Films with (001) faces: calculated mean nearest-neighbour distance and density of states near the Fermi level

The table below lists the mean nearest-neighbour distance and density of states near the Fermi level of 11 films with (001) faces. All values were calculated with PBEsol in Quantum ESPRESSO.

| crystal | crystal structure | film | mean nearest-neighbour distance (Å) | DOS within 0.2 eV of the Fermi level (states/eV per atom) |
|---|---|---|---|---|
| Hf2Au(001) | – | 12 Å, Hf at the surface | 2.9161 | 1.4 |
| Co(001) | fcc | 8.7 Å | 2.4178 | 1.2 |
| AuO2(001) | – | 7 Å, Au at the surface | 2.0874 | 1.1 |
| Ni4Mo(001) | I4/m | 7.0 Å | 2.4230 | 1.0 |
| TiSi(001) | Pnma | 14.9 Å | 2.4534 | 0.7 |
| RuO2(001) | rutile | 6.2 Å | 1.8552 | 0.6 |
| Co4BP3(001) | – | 11 Å, B at the surface | 2.1178 | 0.5 |
| HfTi2N3(001) | Immm | 4.6 Å | 2.1022 | 0.5 |
| BaPtSi(001) | P2_13 | 13.3 Å | 2.5920 | 0.4 |
| Al2Cu(001) | P2/m | 13.2 Å | 2.5933 | 0.4 |
| Zr3CN2(001) | Immm | 14.6 Å | 2.2389 | 0.3 |

For the crystals listed, density of states near the Fermi level and mean nearest-neighbour distance appear to be unrelated. Of the crystals in the table, Hf2Au(001) has the largest mean nearest-neighbour distance, 2.9161 Å, and RuO2(001) has the smallest, 1.8552 Å.